### Mean nearest-neighbour distance and density across a set of crystals that contain arsenic

The table lists 11 crystals that contain arsenic together with their mean nearest-neighbour distance and density, as calculated with SevenNet-l3i5 in SevenNet 0.13.0. The mean atomic mass is given by the formula of each crystal and is not an output of the calculations.

```
crystal         structure  mean nearest-neighbour distance (Å)  mean atomic mass (u)  density (g/cm³)
Ta2W2Mo2As5P           Cm                                 2.55                110.59             11.0
TaMo3As4             Pmm2                                 2.56                 96.06              9.5
TaAsP                P2/m                                 2.53                 95.62              9.2
BaCuRuAs2           I-4m2                                 2.64                 90.36              7.1
AlIn2As3            I-4m2                                 2.59                 80.23              4.8
Ga2InAs3           Cmc2_1                                 2.52                 79.84              5.2
Ga4SbAs3               Cm                                 2.51                 78.18              5.1
NiAs          zinc blende                                 2.30                 66.81              5.9
AlGa2As2P            P3m1                                 2.42                 57.87              4.3
Al5GaAs6             P3m1                                 2.48                 54.51              3.8
Ga3AsN2            P6_3mc                                 2.04                 52.02              5.9
```

- The density ranges from 3.8 g/cm³ for Al5GaAs6 up to 11.0 g/cm³ for Ta2W2Mo2As5P.
- Where the density is higher, the mean atomic mass is usually higher too.
- Compare Ga3AsN2 with AlIn2As3. The density is higher for Ga3AsN2 (5.9 g/cm³ against 4.8 g/cm³), but the mean atomic mass of Ga3AsN2 is lower (52.02 u against 80.23 u).
- The lower density of AlIn2As3 comes entirely from how much space its atoms need. Its volume per atom is 27.59 Å³, against 14.69 Å³ for Ga3AsN2, which outweighs the heavier atoms of AlIn2As3.
- Splitting the table, we find a mean density of 9.9 g/cm³ for the 3 crystals that contain tantalum and 5.3 g/cm³ for the others.

As a caveat, this kind of calculation does not show which of these crystals can be made, and some exist only on paper.